For 8 point defects in crystals that contain cadmium, we calculated the maximum gap near the Fermi level, change in volume per atom and distance to the site's neighbours with PBEsol, using VASP 6.6.1. The results are collected in the table below.

| crystal | crystal structure | defect | max. gap near the Fermi level (eV) | change in volume (%) | mean distance to neighbours (Å) |
|---|---|---|---|---|---|
| CdPbSeS | R3m | Bi-doped, cell of 28 atoms | 0.5 | -0.066 | 2.909 |
| CdZnS2 | Cmc2_1 | 12.5% Sb, −2% biaxial strain in the (10-10) plane | 1.3 | -0.294 | 2.654 |
| CdP2 | I4_122 | Cu-doped, cell of 24 atoms | 0.6 | -3.310 | 2.362 |
| Al2CdS4 | spinel | 6.25% Mg | 2.4 | 0.547 | 2.557 |
| Cd3HgSeS3 | P3m1 | 8.33% In | 0.2 | 1.226 | 2.587 |
| Mg2ZnCdO4 | Pm | 25% Bi | 1.1 | 8.589 | 2.260 |
| Cd4Se3S | R3m | Bi-doped, cell of 32 atoms | 0.7 | 1.737 | 2.801 |
| MgZn2CdO4 | Pm | 12.5% In | 0.6 | 2.429 | 2.084 |

No systematic connection between the maximum gap near the Fermi level and the distance to the site's neighbours is apparent in these results. The largest maximum gap near the Fermi level in the table belongs to Al2CdS4 with 6.25% Mg (2.4 eV), and the smallest to Cd3HgSeS3 with 8.33% In (0.2 eV). A mean maximum gap near the Fermi level of 0.5 eV is found for the 3 crystals that contain selenium, compared with 1.2 eV for the rest.